**Results for crystals that contain gallium: estimated Vickers hardness and bulk modulus**

Entries: 9 crystals that contain gallium. Columns: estimated Vickers hardness and bulk modulus, as calculated with r2SCAN in the unnamed code.

| crystal | structure | estimated Vickers hardness (GPa) | bulk modulus (GPa) |
|---|---|---|---|
| GaAlN2 | Pmn2_1 | 18.6 | 204.2 |
| Al3GaIn2N6 | P31m | 14.2 | 180.9 |
| AlGa2In3N6 | P3m1 | 11.3 | 163.2 |
| Al2Ga2AsP3 | Fmm2 | 7.9 | 85.2 |
| Al2Ga4As3P3 | P1 | 7.7 | 80.8 |
| AlGa2In3P6 | P31m | 6.3 | 76.0 |
| GaInAsP | P-4m2 | 6.0 | 70.2 |
| GaInAs2 | R3m | 5.3 | 62.5 |
| GaIn3As2P2 | R3m | 5.2 | 65.6 |

GaAlN2 has the highest estimated Vickers hardness (18.6 GPa), GaIn3As2P2 the lowest (5.2 GPa). Where the bulk modulus is higher, the estimated Vickers hardness is higher in most cases. The comparison between GaIn3As2P2 and GaInAs2 breaks the pattern. The bulk modulus is 65.6 GPa for GaIn3As2P2 and 62.5 GPa for GaInAs2, but the estimated Vickers hardness of GaIn3As2P2, 5.2 GPa, is lower than the 5.3 GPa found for GaInAs2. Mean estimated Vickers hardness: 14.7 GPa for the 3 crystals that contain nitrogen, 6.4 GPa for the rest.